### Crystals that contain sulfur: computed elastic constant C12 and band gap

Below are the elastic constant C12 and band gap of 10 crystals that contain sulfur. These were computed, not measured. We used PBEsol as run in Quantum ESPRESSO 7.5.

| crystal | structure | C12 (GPa) | band gap (eV) |
|---|---|---|---|
| CaYAsS | P4/mmm | 63 | 0.0 |
| TlNi2S2 | I4/mmm | 50 | 0.0 |
| ScInS2 | R-3m | 26 | 0.2 |
| YInS2 | R3m | 27 | 0.6 |
| Cd4SeS3 | P-43m | 53 | 0.8 |
| ScAuS2 | R-3m | 35 | 0.9 |
| KBiS2 | R-3m | 22 | 1.4 |
| Mg3Te2S | P3m1 | 31 | 1.6 |
| BaNa4S2Cl2 | P4/mmm | 18 | 2.2 |
| ZrSO | P2_13 | 110 | 2.4 |

We looked for a link between elastic constant C12 and band gap. The table showed none that was clear. Of all the crystals, ZrSO reached the highest elastic constant C12: 110 GPa. BaNa4S2Cl2 had the lowest elastic constant C12: 18 GPa.